Calculation record: density and volume per atom of crystals of three elements

The table lists the calculated density and volume per atom of 16 crystals of three elements. All values were obtained with MACE-MPA-0 in MACE.

\begin{tabular}{lrr}
\hline
crystal & density (g/cm³) & volume per atom (Å³) \\
\hline
FeCoPt2 (I-4m2) & 15.159 & 13.8 \\
TaNbN (Cm) & 11.642 & 13.7 \\
ZrTa2Ge3 (P-3m1) & 9.971 & 18.6 \\
CoRhAs (P-62m) & 9.402 & 13.9 \\
TaNb3P4 (Pmm2) & 7.808 & 15.5 \\
Zr2InN3 (Immm) & 7.500 & 12.5 \\
ZnFe3C (Pm-3m) & 7.498 & 10.8 \\
Co4CuPd (P4/mmm) & 7.486 & 15.0 \\
Ta2Al9W (Fmmm) & 7.295 & 15.0 \\
MgTiPd2 (P4/mmm) & 7.266 & 16.3 \\
ZrHfO4 (I4\_1md) & 7.087 & 13.0 \\
ScBiO3 (R32) & 6.941 & 14.4 \\
YSc2Sb3 (Immm) & 5.567 & 27.0 \\
BaRu2O6 (P-31m) & 5.135 & 15.6 \\
VCrO3 (R-3) & 4.787 & 10.5 \\
LuAlS3 (C2/m) & 4.714 & 21.0 \\
\hline
\end{tabular}

- The density is highest for FeCoPt2, at 15.159 g/cm³, and lowest for LuAlS3, at 4.714 g/cm³.
- The table shows no clear relation between the density and the volume per atom.
- Density is the mean atomic mass divided by the volume per atom. With the mass in u and the volume in Å³, multiplying by 1.6605 gives g/cm³.
- Splitting the table gives 3 crystals that contain cobalt, with a mean density of 10.682 g/cm³. The other crystals average 7.170 g/cm³.